Calculated values of the mean nearest-neighbour distance, formation energy and band gap are reported for 13 crystals that contain strontium. GPAW 26.7.0 was used throughout, with PBEsol as the method. No calculation is involved in the mean atomic mass, which is fixed by the formula of each compound.

```
crystal              mean atomic mass (u)  mean nearest-neighbour distance (Å)  formation energy (eV/atom)  band gap (eV)
Sr2MgB2O6 (C2/m)                       29                                 1.66                      −2.873           4.70
SrCo2O3 (Cmmm)                         42                                 1.97                      −1.427           0.00
SrMnTeO6 (P312)                        41                                 1.98                      −1.903           1.17
BaSrCo2O6 (P-6m2)                      44                                 2.05                      −1.871           0.00
Sr2HfTiO6 (Pmm2)                       50                                 2.09                      −3.286           2.45
Sr3HfTi2O9 (P-3m1)                     45                                 2.12                      −3.275           2.24
SrSnO3 (Imma)                          51                                 2.14                      −2.328           1.92
SrHfMo2P6 (Pma2)                       64                                 2.48                      −0.700           0.00
Sr3Zr3In2C2 (P-4m2)                    79                                 2.57                      −0.066           0.00
SrHfSe3 (P4mm)                        101                                 2.67                      −1.437           0.24
Na2Sr2CS (P-6)                         44                                 2.78                      −0.244           0.00
SrHf7 (Pmm2)                          167                                 3.08                       0.252           0.00
Sr2HgBi2 (Ibam)                       159                                 3.11                      −0.702           0.00
```

Among the crystals considered, SrHf7 has the highest formation energy, at 0.252 eV/atom, while the lowest formation energy, −3.286 eV/atom, is obtained for Sr2HfTiO6. Crystals with a larger band gap tend to have a lower formation energy. This tendency does not hold for Sr2MgB2O6 and Sr2HfTiO6. Although Sr2MgB2O6 has the larger band gap of the two (4.70 eV against 2.45 eV), its formation energy, −2.873 eV/atom, is higher than that of Sr2HfTiO6, −3.286 eV/atom. A mean formation energy of −2.423 eV/atom is obtained for the 7 crystals that contain oxygen, and one of −0.483 eV/atom for the remaining crystals.